Calculated volume per atom and density for elemental crystals

We calculated the volume per atom and density of 13 elemental crystals with PBE+D3(BJ), using VASP. The results are listed below.

```
crystal  structure  volume per atom (Å³)  density (g/cm³)
Li             fcc                 18.07             0.64
N            P2_13                 21.53             1.08
Rb          I4/mmm                 85.78             1.65
Rb            Cmcm                 83.86             1.69
Al          C222_1                 15.85             2.83
Se          P3_221                 24.61             5.33
Ga          I4/mmm                 17.87             6.48
Zr             fcc                 22.22             6.82
Zn             P-1                 14.60             7.44
Cd        P6_3/mmc                 21.40             8.72
Ni             bcc                 10.60             9.20
Ni             fcc                 10.51             9.27
Pt             fcc                 15.14            21.40
```

Crystals with a higher density mostly have a smaller volume per atom. Se and Li go against this tendency. Se has the higher density (5.33 g/cm³ against 0.64 g/cm³), yet its volume per atom is larger: 24.61 Å³ against 18.07 Å³. Although Se has the larger volume per atom, it is the denser of the two. Its atoms are heavier on average, 79.0 u against 6.9 u for Li. The volume per atom is largest for Rb (I4/mmm), at 85.78 Å³, and smallest for Ni (fcc), at 10.51 Å³.